## The distance to the site's neighbours, density of states near the Fermi level and substitution energy of tantalum-doped crystals from calculation

The calculations used r2SCAN as implemented in the unnamed plane-wave code. They were carried out for 11 tantalum-doped crystals. The table gives the resulting distance to the site's neighbours, density of states near the Fermi level and substitution energy.

```
crystal	crystal structure	defect	mean distance to neighbours (Å)	DOS within 0.4 eV of the Fermi level (states/eV per atom)	substitution energy (eV)
HfOs2	P6_3/mmc	Ta-doped, cell of 36 atoms	3.053	0.820	1.0
Ti6Ga2C	P4/mmm	Ta-doped, cell of 36 atoms	2.862	0.923	0.3
Hf4TiC2N3	R3m	Ta-doped, cell of 30 atoms	2.267	0.251	0.6
Zr6In2Co	P-62m	Ta-doped, cell of 27 atoms	3.180	1.038	1.0
NbSiC2	P3m1	Ta-doped, cell of 32 atoms	2.059	0.243	-0.2
Ti3AlC	Pm-3m	Ta-doped, cell of 40 atoms	2.140	0.660	0.7
Ba2TiRuO6	Fm-3m	Ta-doped, cell of 40 atoms	1.984	0.235	-0.1
Zr2AlRh4Pb	R-3m	Ta-doped, cell of 32 atoms	2.642	0.512	1.0
Rh3W	P6_3/mmc	Ta-doped, cell of 24 atoms	2.728	0.658	-1.5
Hf5TiN6	P-3m1	Ta-doped, cell of 48 atoms	2.235	0.314	1.7
VIr	P4/mmm	Ta-doped, cell of 32 atoms	2.758	0.974	-0.2
```

The table shows a tendency. A higher density of states near the Fermi level usually comes with a larger distance to the site's neighbours. Ta-doped Ti3AlC does not fit this pattern when set beside Ta-doped Hf4TiC2N3. Its density of states near the Fermi level is higher, 0.660 states/eV per atom against 0.251 states/eV per atom. Its distance to the site's neighbours is smaller, 2.140 Å against 2.267 Å. The density of states near the Fermi level is almost equal for Ta-doped Ti3AlC and Ta-doped Rh3W, at 0.660 states/eV per atom and 0.658 states/eV per atom. The distance to the site's neighbours is not. It is 2.140 Å for Ta-doped Ti3AlC and 2.728 Å for Ta-doped Rh3W. The density of states near the Fermi level ranges from 0.235 states/eV per atom for Ta-doped Ba2TiRuO6 to 1.038 states/eV per atom for Ta-doped Zr6In2Co.

All defects are taken as neutral. Atoms are exchanged with the pure elements.